The table below lists the band gap and density of 10 crystals of space group P-3m1 that contain antimony. All values were calculated with r2SCAN+rVV10 in VASP.

```
crystal     band gap (eV)  density (g/cm³)
K2Al2Sb2O7           3.72             3.71
BSbN2                1.84             4.76
Sb2S3                0.61             4.58
Ge2Sb2S5             0.53             4.58
Sb2Se3               0.27             5.76
PtSb2                0.00            10.31
Ti3SbO2              0.00             6.42
GeSb4Te4             0.00             6.37
BSbP2                0.00             4.44
BSbAs2               0.00             5.95
```

Comparing any two crystals in the table, the one with the larger band gap will usually have the lower density. This is a general pattern rather than a rule without exceptions. One exception is given by BSbN2 and BSbP2, with values of band gap of 1.84 eV and 0.00 eV and values of density of 4.76 g/cm³ and 4.44 g/cm³. Here the crystal with the larger band gap, BSbN2, has the higher density.